Computed formation energy, Fermi velocity, density of states near the Fermi level and density for crystals of space group Cmmm

The following table holds 6 crystals of space group Cmmm together with their formation energy, Fermi velocity, density of states near the Fermi level and density, all calculated by me with rSCAN in VASP 6.6.1.

```
crystal  formation energy (eV/atom)  mean Fermi velocity (×10⁵ m/s)  DOS within 0.2 eV of the Fermi level (states/eV per atom)  density (g/cm³)
Cu3Rh                          0.03                            4.05                                                       0.68             10.0
W2SiGe                         0.41                            6.90                                                       0.62             13.1
Ti2SiGe                       -0.51                            3.58                                                       0.54              5.4
FeCo                          -0.12                            5.39                                                       0.52              8.5
NiCu3                          0.02                            4.95                                                       0.50              9.3
Cu3Ag                          0.11                           10.51                                                       0.29              9.5
```

In most cases, the crystal with the higher density also has the higher formation energy. The tendency does not hold for Cu3Rh and Cu3Ag: although the density of Cu3Rh (10.0 g/cm³) is higher than that of Cu3Ag (9.5 g/cm³), the formation energy of Cu3Rh (0.03 eV/atom) is lower than that of Cu3Ag (0.11 eV/atom). Among these crystals, the density of W2SiGe is highest, at 13.1 g/cm³, while that of Ti2SiGe is lowest, at 5.4 g/cm³.